## Calculated mean nearest-neighbour distance and electron affinity of sheets that contain bromine

Calculations with PBE+D3(BJ), carried out in Quantum ESPRESSO, provide the mean nearest-neighbour distance and electron affinity of the 7 sheets that contain bromine listed below.

```
crystal          form  mean nearest-neighbour distance (Å)  electron affinity (eV)
BiBr3        2 layers                               2.8866                    4.23
SbBr3    single layer                               2.8328                    4.19
CdHgBr4  single layer                               2.8127                    4.80
CdBr2        3 layers                               2.7957                    4.23
ZnCdBr4  single layer                               2.6719                    3.72
AuBr     single layer                               2.5048                    3.46
LiBrO4   single layer                               1.7191                    5.06
```

The values of mean nearest-neighbour distance do not follow those of electron affinity in any recognizable pattern here. The mean nearest-neighbour distance ranges from 1.7191 Å for LiBrO4 to 2.8866 Å for BiBr3.